## Effective electron mass, formation energy, density and lattice parameter a in crystals of space group Pm that contain arsenic

The values in the following table are the effective electron mass, formation energy, density and lattice parameter a of 9 crystals of space group Pm that contain arsenic. I obtained them from PBEsol calculations carried out in the unnamed plane-wave code.

```
crystal,electron mass (mₑ),formation energy (eV/atom),density (g/cm³),a (Å)
Al2AsP,0.307,-0.502,3.1,6.821
Al4Ga4As5P3,0.148,-0.404,4.1,6.822
Ga6SbAs2P3,0.057,-0.298,4.9,6.890
Al5InAs3P3,0.317,-0.439,3.5,6.896
AlGa2As3,0.053,-0.355,4.8,6.938
Al3Ga4InAs8,0.054,-0.335,4.8,6.998
AlInAsP,0.102,-0.337,4.3,7.063
Al4Ga2Sb3As2P,0.084,-0.222,4.3,7.180
Al4Ga2Sb3As3,0.060,-0.217,4.5,7.226
```

I see a general tendency for the effective electron mass to be smaller in crystals whose density is higher. The tendency does not hold for Ga6SbAs2P3 and AlGa2As3: with 4.9 g/cm³ the density of Ga6SbAs2P3 is higher than the 4.8 g/cm³ of AlGa2As3, while the effective electron mass of Ga6SbAs2P3, 0.057 mₑ, is larger than that of AlGa2As3, 0.053 mₑ. The largest effective electron mass in the table belongs to Al5InAs3P3 (0.317 mₑ), the smallest to AlGa2As3 (0.053 mₑ).